The table lists 12 films that contain silver with their mean nearest-neighbour distance and work function, calculated with PBE in Quantum ESPRESSO 7.5.

| crystal | crystal structure | film | mean nearest-neighbour distance (Å) | work function (eV) |
|---|---|---|---|---|
| Ag3Au2Pb5(110) | – | 13 Å, Au at the surface | 3.104 | 4.054 |
| AgPb(110) | – | 13 Å, Ag at the surface | 3.104 | 3.914 |
| In2Ag(10-11) | P-3m1 | 5.4 Å | 2.865 | 4.032 |
| AlAg(11-20) | R-3m | 4.4 Å | 2.802 | 4.464 |
| Al3Ag(100) | C2/m | 4.8 Å | 2.783 | 4.290 |
| InAgAu3(11-20) | P3m1 | 6.9 Å | 2.778 | 4.575 |
| AgAu2Pd(11-20) | P-6m2 | 5.8 Å | 2.752 | 4.689 |
| In4NiAg(100) | I422 | 10.2 Å | 2.704 | 3.826 |
| AgW4(010) | Fmmm | 4.5 Å | 2.622 | 4.474 |
| AgW2(010) | Fmmm | 4.4 Å | 2.598 | 4.440 |
| Ag2F(11-20) | CdI2 type | 6.1 Å | 2.452 | 4.710 |
| Ag3O4(010) | P2_1/c | 4.6 Å | 2.004 | 6.373 |

The work function and the mean nearest-neighbour distance tend to move in opposite directions. AlAg(11-20) and In4NiAg(100) run against this. AlAg(11-20) has the larger work function (4.464 eV against 3.826 eV), but its mean nearest-neighbour distance, 2.802 Å, is larger than the 2.704 Å of In4NiAg(100). The tendency is also not followed by InAgAu3(11-20) when compared with AgW2(010). Although a larger work function is recorded for InAgAu3(11-20) (4.575 eV, against 4.440 eV for AgW2(010)), its mean nearest-neighbour distance of 2.778 Å is larger than that of AgW2(010), which is 2.598 Å.